Using the unnamed code at the r2SCAN level, we obtained the bulk modulus, mean nearest-neighbour distance, Young's modulus and band gap of 8 crystals that contain phosphorus, as listed below. Some of these crystals exist only on paper, and calculations of this kind cannot tell whether all of them can be made.

```
crystal      structure  bulk modulus (GPa)  mean nearest-neighbour distance (Å)  Young's modulus (GPa)  band gap (eV)
CrP          NiAs type                 204                                 2.31                 369.51            0.0
TiSnP2N6          Imm2                 178                                 1.71                 124.01            1.2
Ca3GeP           Pm-3m                  38                                 2.91                  59.81            0.0
MgSn2P2           R-3m                  54                                 2.69                  80.54            0.0
Al2Ga2Sb2PN         P2                  76                                 2.22                  91.01            0.0
ZnP4            P2_1/c                  67                                 2.23                 101.54            0.3
Ga6SbAs2P3          C2                  75                                 2.41                 121.46            1.1
Al2GaP3           Imm2                  90                                 2.37                 133.66            1.9
```

Among the crystals listed, the largest mean nearest-neighbour distance is found for Ca3GeP, at 2.91 Å, while TiSnP2N6 has the smallest, at 1.71 Å. A higher bulk modulus mostly goes together with a smaller mean nearest-neighbour distance. One departure from this trend involves CrP and Al2Ga2Sb2PN: although the bulk modulus of CrP is higher (204 GPa versus 76 GPa), its mean nearest-neighbour distance, 2.31 Å, is larger than that of Al2Ga2Sb2PN, 2.22 Å. Nor does the tendency hold for Al2GaP3 and ZnP4. Here the bulk modulus of Al2GaP3, 90 GPa, is higher than the 67 GPa of ZnP4, but the corresponding mean nearest-neighbour distance values are 2.37 Å and 2.23 Å, so the mean nearest-neighbour distance of Al2GaP3 is larger.